The longitudinal speed of sound, transverse speed of sound and Young's modulus of 7 elemental crystals were obtained from PW91 calculations performed with GPAW and are collected in the table.

| crystal | structure | longitudinal speed of sound (km/s) | transverse speed of sound (km/s) | Young's modulus (GPa) |
|---|---|---|---|---|
| Te | P3_221 | 2.7 | 1.59 | 37.73 |
| Sn | diamond | 3.4 | 1.95 | 52.11 |
| Ti | fcc | 5.8 | 2.74 | 93.77 |
| Ge | diamond | 4.8 | 2.94 | 105.21 |
| Si | diamond | 8.7 | 5.25 | 152.37 |
| Ta | bcc | 4.1 | 1.95 | 169.04 |
| Mo | bcc | 6.4 | 3.37 | 299.50 |

Of all entries, Mo has the highest Young's modulus and Te the lowest, with 299.50 GPa and 37.73 GPa respectively. A higher Young's modulus is, in most cases, accompanied by a higher longitudinal speed of sound. Not every pair fits. For Ta the Young's modulus is 169.04 GPa and the longitudinal speed of sound is 4.1 km/s. For Ti they are 93.77 GPa and 5.8 km/s. The longitudinal speed of sound of Ta is lower, although its Young's modulus is higher.